## Maximum atomic spin moment and density of states near the Fermi level of crystals of space group Imma

Calculated values of the maximum atomic spin moment and density of states near the Fermi level for 7 crystals of space group Imma are summarized below. The calculations used PBE as implemented in FLEUR MaX-R8.1. The crystal structures had been relaxed with PBEsol before these calculations.

```
crystal  max. spin moment of an atom (μB)  DOS within 0.2 eV of the Fermi level (states/eV per atom)
FePtB2                               0.77                                                      0.531
FeNiB2                               0.84                                                      0.407
FePdB2                               0.90                                                      0.475
ScMnCo                               0.91                                                      0.915
FeCoB2                               1.23                                                      0.575
SrFePt                               2.65                                                      0.758
SrMnPt                               3.54                                                      0.763
```

The largest maximum atomic spin moment in the table belongs to SrMnPt (3.54 μB), and the smallest to FePtB2 (0.77 μB). A higher density of states near the Fermi level is mostly accompanied by a larger maximum atomic spin moment in this set, though not in every case. Compared with SrFePt, ScMnCo has a higher density of states near the Fermi level (0.915 states/eV per atom versus 0.758 states/eV per atom) but a maximum atomic spin moment that is smaller (0.91 μB versus 2.65 μB), contrary to the general tendency. A mean maximum atomic spin moment of 0.94 μB is found for the 4 crystals that contain boron, compared with 2.37 μB for the rest.